For 6 crystals of the CdI2 type, the minimum direct gap and lattice parameter c were computed at the HSE06+D3(BJ) level with the unnamed code. The results are collected in the table.

```json
[
  {"crystal": "SiO2", "minimum direct gap (eV)": 8.9, "c (Å)": 4.49},
  {"crystal": "HfO2", "minimum direct gap (eV)": 6.6, "c (Å)": 4.53},
  {"crystal": "GeO2", "minimum direct gap (eV)": 5.5, "c (Å)": 4.54},
  {"crystal": "SnO2", "minimum direct gap (eV)": 3.9, "c (Å)": 4.47},
  {"crystal": "NiO2", "minimum direct gap (eV)": 2.9, "c (Å)": 4.44},
  {"crystal": "SiS2", "minimum direct gap (eV)": 2.9, "c (Å)": 5.66}
]
```

The largest lattice parameter c in the table is found for SiS2 (5.66 Å), the smallest for NiO2 (4.44 Å). No systematic connection is found between the minimum direct gap and the lattice parameter c of the crystals listed.